**Point defects in crystals that contain selenium: substitution energy, change in volume per atom, maximum gap near the Fermi level and distance to the site's neighbours**

The 17 point defects in crystals that contain selenium in the table come with their substitution energy, change in volume per atom, maximum gap near the Fermi level and distance to the site's neighbours. These are r2SCAN+rVV10 results from the unnamed code.

```
crystal       crystal structure                      defect  substitution energy (eV)  change in volume (%)  max. gap near the Fermi level (eV)  mean distance to neighbours (Å)
Ag3SeNO3                    R3c   I-doped, cell of 32 atoms                       2.6                  2.12                                0.96                            1.925
WMo2Te4Se2                 P3m1   S-doped, cell of 63 atoms                      -1.2                 -0.55                                0.69                            2.398
AlGa7Se5S3                 P3m1  Ge-doped, cell of 48 atoms                       2.1                  0.38                                0.64                            2.471
InCuSe2                   I-42d  Li-doped, cell of 40 atoms                      -0.2                 -1.32                                0.28                            2.498
W2Mo2Te5Se2S                 Cm  As-doped, cell of 24 atoms                       0.6                 -1.41                                0.52                            2.533
TiSnSe2S2                  P3m1  Ta-doped, cell of 24 atoms                       1.1                 -0.22                                0.32                            2.538
W4SeS7                     P3m1  As-doped, cell of 48 atoms                       1.7                 -0.19                                0.91                            2.539
SnSe2                 CdI2 type  Be-doped, cell of 27 atoms                       2.2                 -5.84                                0.47                            2.547
Zn2Cd2SeS3                  R3m  In-doped, cell of 32 atoms                       1.2                  1.12                                1.30                            2.550
ZnSe                   wurtzite  Ag-doped, cell of 36 atoms                       2.2                  0.69                                1.71                            2.571
GeSe                       Pnma  Cd-doped, cell of 32 atoms                      -0.3                  0.21                                0.94                            2.652
Ga2Se3                   I4_1md  Bi-doped, cell of 40 atoms                       2.3                  1.58                                1.32                            2.709
InSe                        R3m  Fe-doped, cell of 28 atoms                       4.2                 -4.33                                0.61                            2.824
ScZrAgSe4                  Imma  Te-doped, cell of 56 atoms                       0.9                  0.66                                0.44                            2.836
Ge7SnSe8                     Cm  Cl-doped, cell of 32 atoms                       0.3                 -0.98                                0.93                            2.857
MgPbTeSe                    R3m  Al-doped, cell of 28 atoms                       1.1                 -2.05                                0.59                            2.938
ThSeO                    P4/nmm  Te-doped, cell of 24 atoms                       1.3                  1.93                                1.06                            3.316
```

On the whole, the change in volume per atom is larger in crystals whose maximum gap near the Fermi level is larger. An example against the trend: Cl-doped Ge7SnSe8 has a maximum gap near the Fermi level of 0.93 eV, Te-doped ScZrAgSe4 one of 0.44 eV. The change in volume per atom of Cl-doped Ge7SnSe8 is -0.98 %, which is smaller than 0.66 % for Te-doped ScZrAgSe4. The comparison of Fe-doped InSe with Ta-doped TiSnSe2S2 gives one more exception. Here Fe-doped InSe has the larger maximum gap near the Fermi level of the two, at 0.61 eV compared with 0.32 eV. But Fe-doped InSe has a smaller change in volume per atom, at -4.33 % compared with -0.22 % for Ta-doped TiSnSe2S2. The largest maximum gap near the Fermi level in the table belongs to Ag-doped ZnSe, at 1.71 eV. The smallest belongs to Li-doped InCuSe2, at 0.28 eV.